## Bulk modulus, transverse speed of sound, longitudinal speed of sound and minimum optical phonon frequency of crystals of space group I-4m2

The table lists bulk modulus, transverse speed of sound, longitudinal speed of sound and minimum optical phonon frequency for 9 crystals of space group I-4m2. All values were calculated with MACE-MPA-0 in MACE.

| crystal | bulk modulus (GPa) | transverse speed of sound (km/s) | longitudinal speed of sound (km/s) | min. optical phonon at Γ (cm⁻¹) |
|---|---|---|---|---|
| Zr2TiSiO8 | 194.26 | 4.012 | 8.082 | 125.3 |
| NiPtSi | 173.38 | 2.144 | 4.671 | 179.8 |
| YScIn2N4 | 168.78 | 3.732 | 6.631 | 122.5 |
| ZrGeO4 | 164.00 | 3.303 | 6.948 | 131.5 |
| LuScAs2O8 | 141.88 | 3.437 | 6.449 | 110.9 |
| CaZn2O3 | 96.10 | 2.450 | 5.508 | 111.4 |
| VMnN | 92.38 | 3.312 | 5.328 | 118.1 |
| Al3SbAs2 | 67.31 | 2.764 | 5.255 | 76.8 |
| Mg3Se2S | 50.99 | 2.546 | 5.173 | 74.3 |

Bulk modulus and minimum optical phonon frequency go together, as a rule. A higher bulk modulus mostly comes with a higher minimum optical phonon frequency. Compare LuScAs2O8 with VMnN. The bulk modulus is 141.88 GPa for LuScAs2O8 and 92.38 GPa for VMnN. The minimum optical phonon frequency is 110.9 cm⁻¹ and 118.1 cm⁻¹. So LuScAs2O8 has the higher bulk modulus and yet the lower minimum optical phonon frequency. Not every crystal here is known to be makeable. Calculations of this kind cannot tell, and some exist only on paper.